Listed here are 6 point defects in crystals that contain chlorine together with their substitution energy and gap between filled and empty levels, which were computed with PBEsol using the unnamed plane-wave code.

| crystal | crystal structure | defect | substitution energy (eV) | gap between filled and empty levels (eV) |
|---|---|---|---|---|
| K4Br3Cl | Im-3m | O-doped, cell of 32 atoms | 3.0 | 0.608 |
| CsHClF | Ima2 | Se-doped, cell of 32 atoms | 3.2 | 0.522 |
| Li6BrClO2 | P4/mmm | Mg-doped, cell of 30 atoms | 2.4 | 0.116 |
| Li5NCl2 | R-3m | O-doped, cell of 32 atoms | -2.1 | 0.000 |
| Cs2AlAgCl6 | Fm-3m | Ge-doped, cell of 40 atoms | 2.9 | 0.000 |
| Cs5RbCl6 | P-3m1 | S-doped, cell of 36 atoms | 3.5 | 0.000 |

No consistent pattern links the gap between filled and empty levels to the substitution energy among the crystals listed.